### Elastic constant C11, effective hole mass and lattice parameter c of crystals with the wurtzite structure from calculation

Using GPAW with r2SCAN, the elastic constant C11, effective hole mass and lattice parameter c were calculated for 10 crystals with the wurtzite structure, and the table below presents them side by side.

\begin{tabular}{lrrr}
\hline
crystal & C11 (GPa) & hole mass (mₑ) & c (Å) \\
\hline
SiC & 529.6 & 0.689 & 5.0561 \\
ZnS & 130.3 & 0.479 & 6.2325 \\
CdS & 85.3 & 0.401 & 6.7593 \\
ZnSe & 108.0 & 0.332 & 6.5546 \\
ZnTe & 86.4 & 0.284 & 7.0823 \\
CdSe & 72.9 & 0.268 & 7.0714 \\
AlSb & 102.9 & 0.246 & 7.1697 \\
CdTe & 60.2 & 0.245 & 7.5804 \\
InP & 117.9 & 0.207 & 6.8363 \\
SiGe & 178.8 & 0.181 & 6.4680 \\
\hline
\end{tabular}

Crystals with a larger lattice parameter c tend to have a lower elastic constant C11, although this is a tendency rather than a strict rule. AlSb and CdS run against this tendency. AlSb has the larger lattice parameter c (7.1697 Å against 6.7593 Å), while its elastic constant C11 of 102.9 GPa is higher than the 85.3 GPa of CdS.